# Calculated lattice parameter c and mean nearest-neighbour distance of crystals of space group Cmce

For 7 crystals of space group Cmce, the lattice parameter c and mean nearest-neighbour distance were calculated with CP2K 2026.2 at the PBE level. The results are given in the table.

```
crystal,c (Å),mean nearest-neighbour distance (Å)
BaSiN2,7.67,2.023
La2CuO4,5.62,2.171
La2ZnO4,5.78,2.192
La2PdO4,4.85,2.254
CoSi2,5.38,2.347
SnBi,6.63,3.248
Bi,6.69,3.350
```

No systematic dependence of the lattice parameter c on the mean nearest-neighbour distance can be discerned from these data. Among the crystals listed, the lattice parameter c is largest for BaSiN2, at 7.67 Å, and smallest for La2PdO4, at 4.85 Å. For the 3 entries that contain lanthanum, the lattice parameter c averages 5.42 Å. The remaining entries average 6.59 Å.